**Worked example: the mean nearest-neighbour distance and work function of films with (0001) faces**

We begin with a table of 18 films with (0001) faces. It shows the mean nearest-neighbour distance and work function of each crystal, calculated in SIESTA with PBE.

```json
[
  {"crystal": "Zr3N2(0001)", "crystal structure": "R-3c", "film": "10.4 Å", "mean nearest-neighbour distance (Å)": 2.186, "work function (eV)": 4.035},
  {"crystal": "Ni3S2(0001)", "crystal structure": "R32", "film": "7.0 Å", "mean nearest-neighbour distance (Å)": 2.230, "work function (eV)": 4.994},
  {"crystal": "Sc2S2O(0001)", "crystal structure": "–", "film": "7 Å, S at the surface", "mean nearest-neighbour distance (Å)": 2.332, "work function (eV)": 5.496},
  {"crystal": "Sn3F(0001)", "crystal structure": "–", "film": "12 Å, H-capped, F at the surface", "mean nearest-neighbour distance (Å)": 2.422, "work function (eV)": 7.063},
  {"crystal": "VSi2(0001)", "crystal structure": "P6_422", "film": "8.4 Å", "mean nearest-neighbour distance (Å)": 2.490, "work function (eV)": 4.002},
  {"crystal": "Cu(0001)", "crystal structure": "hcp", "film": "12.3 Å", "mean nearest-neighbour distance (Å)": 2.550, "work function (eV)": 4.679},
  {"crystal": "Sn3Cl(0001)", "crystal structure": "–", "film": "12 Å, H-capped, Cl at the surface", "mean nearest-neighbour distance (Å)": 2.630, "work function (eV)": 6.162},
  {"crystal": "CuAu2(0001)", "crystal structure": "P-3m1", "film": "6.7 Å", "mean nearest-neighbour distance (Å)": 2.691, "work function (eV)": 5.027},
  {"crystal": "Re(0001)", "crystal structure": "P6_3/mmc", "film": "6.7 Å", "mean nearest-neighbour distance (Å)": 2.703, "work function (eV)": 4.875},
  {"crystal": "Ti(0001)", "crystal structure": "hcp", "film": "7.0 Å", "mean nearest-neighbour distance (Å)": 2.797, "work function (eV)": 3.760},
  {"crystal": "Ag(0001)", "crystal structure": "–", "film": "10 Å, Ag at the surface", "mean nearest-neighbour distance (Å)": 2.865, "work function (eV)": 4.436},
  {"crystal": "ScZn2Cd(0001)", "crystal structure": "–", "film": "7 Å, Zn at the surface", "mean nearest-neighbour distance (Å)": 2.898, "work function (eV)": 2.867},
  {"crystal": "MgTl2(0001)", "crystal structure": "–", "film": "7 Å, Tl at the surface", "mean nearest-neighbour distance (Å)": 2.960, "work function (eV)": 3.391},
  {"crystal": "BiSb3(0001)", "crystal structure": "–", "film": "15 Å, Bi at the surface", "mean nearest-neighbour distance (Å)": 2.971, "work function (eV)": 3.374},
  {"crystal": "Mg15Zn2Ag3(0001)", "crystal structure": "–", "film": "12 Å, Zn at the surface", "mean nearest-neighbour distance (Å)": 3.007, "work function (eV)": 3.402},
  {"crystal": "Mg15Cd2Ag3(0001)", "crystal structure": "–", "film": "12 Å, Cd at the surface", "mean nearest-neighbour distance (Å)": 3.025, "work function (eV)": 3.515},
  {"crystal": "Mg2ScCd(0001)", "crystal structure": "–", "film": "7 Å, Mg at the surface", "mean nearest-neighbour distance (Å)": 3.070, "work function (eV)": 3.309},
  {"crystal": "La3Y(0001)", "crystal structure": "–", "film": "9 Å, La at the surface", "mean nearest-neighbour distance (Å)": 3.656, "work function (eV)": 2.306}
]
```

The table suggests an inverse connection between mean nearest-neighbour distance and work function. Crystals with a larger mean nearest-neighbour distance usually show a smaller work function. Not every crystal fits this picture. For Sn3Cl(0001) the mean nearest-neighbour distance is 2.630 Å, which is larger than the 2.186 Å of Zr3N2(0001), but for Zr3N2(0001) the work function is 4.035 eV, and that of Sn3Cl(0001), 6.162 eV, is larger.